Listed below are 8 crystals of space group Fmm2. Their maximum atomic spin moments were calculated in SIESTA with LDA. Geometries come from a relaxation with PBE. The mean atomic mass is not calculated but taken from the formula.

| crystal | max. spin moment of an atom (μB) | mean atomic mass (u) |
|---|---|---|
| FePt3B2 | 2.5 | 110.45 |
| NiCuRh | 0.6 | 75.05 |
| FePd3B2 | 2.5 | 66.12 |
| CoNi2PtB2 | 0.7 | 65.50 |
| CoNiCu | 1.6 | 60.39 |
| MnFe4Co2 | 2.6 | 56.60 |
| VCo2MoSi2 | 0.0 | 53.49 |
| FeNi3B2 | 1.7 | 42.26 |

- MnFe4Co2 tops the table in maximum atomic spin moment with 2.6 μB, and VCo2MoSi2 comes last with 0.0 μB.
- Maximum atomic spin moment and mean atomic mass show no clear relation in this table.
- Crystals that contain iron (4 of them) average 2.3 μB in maximum atomic spin moment, against 0.7 μB for the others.